For 12 crystals that contain chlorine, we collect here the band gap and maximum atomic spin moment as obtained from HSE06 calculations carried out in VASP. All calculations start from crystal structures that were first relaxed with rev-vdW-DF2. The mean atomic mass listed in the table follows from the formula alone and was not computed.

| crystal | mean atomic mass (u) | band gap (eV) | max. spin moment of an atom (μB) |
|---|---|---|---|
| CoCl2 (CdI2 type) | 43.3 | 4.00 | 2.7 |
| CoCl2 (C2/m) | 43.3 | 3.90 | 2.7 |
| CrClO (P2/c) | 34.5 | 4.19 | 2.9 |
| CrPCl (P3m1) | 39.5 | 1.22 | 2.9 |
| CrAlCl2O2 (Pmm2) | 30.3 | 3.64 | 2.9 |
| CrCl3 (C2/m) | 39.6 | 3.79 | 3.0 |
| FeCl2 (R-3m) | 42.2 | 0.00 | 3.7 |
| FeClO (P2/c) | 35.8 | 2.76 | 4.1 |
| Mn2As3P2Cl3 (P31m) | 50.3 | 0.00 | 4.3 |
| BaMnAsCl (Cm) | 75.7 | 1.73 | 4.4 |
| MnCl2 (C2/m) | 41.9 | 4.90 | 4.6 |
| MnCdCl4 (C2/m) | 51.5 | 4.34 | 4.6 |

Within this table, the mean atomic mass and the band gap show no clear relation to each other.